## Mean nearest-neighbour distance and density across crystals that contain tin

This table covers 17 crystals that contain tin. It shows mean nearest-neighbour distance and density. These were computed with SevenNet-0, using SevenNet. The mean atomic mass does not depend on the method. It follows from the formula.

```
crystal	mean atomic mass (u)	mean nearest-neighbour distance (Å)	density (g/cm³)
FeSn2 (I4/mcm)	98	2.7339	8.7
ZrHf2SnO8 (Pmm2)	58	2.0667	8.3
La2IrSn4 (Amm2)	135	2.9003	8.2
Y2CoSn8 (P4/mmm)	108	2.9915	7.3
Ti2SnPbO6 (R32)	52	2.1049	6.9
GaAgSn2O6 (R3)	51	2.0651	6.9
CuAgHgSnTe4 (I-4)	125	2.6864	6.3
Ba4CdHgSn2 (R-3m)	137	3.6535	5.9
BaSrSnO4 (Cmc2_1)	58	2.2220	5.9
BaAl2SnO6 (I-42m)	41	2.0444	5.9
Zr3SnO4F6 (Fm-3m)	41	2.2116	5.6
SrSnSO2 (P4/mmm)	54	2.3394	5.2
Zr2TiSnO8 (I-4m2)	40	1.9281	5.0
Si3Ge2Sn (P3m1)	58	2.4579	4.1
Ca6GeSnO2 (Fm-3m)	46	2.5943	3.5
Si7Sn (I-42m)	39	2.3910	3.0
SiSn2CO8 (P3m1)	34	1.5683	2.7
```

As a rule, a higher mean atomic mass comes with a higher density. The rule is not strict. Compare Ba4CdHgSn2 with ZrHf2SnO8. Ba4CdHgSn2 has the higher mean atomic mass: 137 u against 58 u. Its density is lower, though: 5.9 g/cm³ against 8.3 g/cm³.

Compare Ba4CdHgSn2 and ZrHf2SnO8. The atoms of Ba4CdHgSn2 are heavier, but each takes up 38.4 Å³, while in ZrHf2SnO8 each takes up 11.6 Å³. Density equals mean atomic mass over volume per atom. So the larger volume makes Ba4CdHgSn2 the less dense crystal. A further exception is Si3Ge2Sn compared with BaAl2SnO6. Si3Ge2Sn has a higher mean atomic mass (58 u vs. 41 u), but its density is lower (4.1 g/cm³ vs. 5.9 g/cm³). Why is Si3Ge2Sn less dense than BaAl2SnO6? Its atoms are heavier, but they take up more room: 23.5 Å³ per atom, against 11.4 Å³. Density is mean atomic mass divided by volume per atom. The larger volume more than makes up for the higher mass. FeSn2 has the highest density, at 8.7 g/cm³. SiSn2CO8 has the lowest, at 2.7 g/cm³. Group the crystals. 3 of them contain silicon, with a mean density of 3.3 g/cm³. The others give a mean of 6.4 g/cm³.